### Table of effective hole mass, band gap and effective electron mass for crystals of space group Pmm2

For this part of the report, 10 crystals of space group Pmm2 were calculated with PBE in GPAW, and their effective hole mass, band gap and effective electron mass are given in the table. Before these calculations, all structures had been relaxed with PBEsol. The column with the mean atomic mass was added from the formulas and was not an output of the calculations.

| crystal | mean atomic mass (u) | hole mass (mₑ) | band gap (eV) | electron mass (mₑ) |
|---|---|---|---|---|
| Ta3SbO10 | 59 | 2.111 | 1.4 | 0.62 |
| Ba3CdSn4O12 | 60 | 1.696 | 1.1 | 0.24 |
| AlInAsP | 62 | 0.189 | 1.1 | 0.11 |
| ZnCdSeS | 72 | 0.261 | 1.0 | 0.11 |
| YScAl2N4 | 30 | 0.431 | 0.8 | 0.35 |
| ScAl2InSb4 | 88 | 0.315 | 0.7 | 0.61 |
| Al3GaSb2As2 | 68 | 0.151 | 0.6 | 0.09 |
| Al3InSb2As2 | 74 | 0.137 | 0.4 | 0.08 |
| Ga8SbAs6P | 73 | 0.078 | 0.4 | 0.03 |
| MgZnHg2Te4 | 125 | 0.114 | 0.4 | 0.04 |

When the crystals were compared, those with a larger effective electron mass mostly also had a larger effective hole mass. ScAl2InSb4 and Ba3CdSn4O12 went against this. With 0.61 mₑ, ScAl2InSb4 had a larger effective electron mass than Ba3CdSn4O12, which had 0.24 mₑ. Even so, the effective hole mass of ScAl2InSb4, 0.315 mₑ, was smaller than that of Ba3CdSn4O12, 1.696 mₑ. The mean effective hole mass was 0.139 mₑ for the 4 crystals that contain arsenic and 0.821 mₑ for the remaining ones. Ta3SbO10 had the largest effective hole mass of all the crystals, 2.111 mₑ, whereas the effective hole mass of Ga8SbAs6P was the smallest, 0.078 mₑ. For Ta3SbO10 and ScAl2InSb4, the effective electron mass was nearly equal, 0.62 mₑ against 0.61 mₑ, yet the effective hole mass differed clearly, 2.111 mₑ against 0.315 mₑ.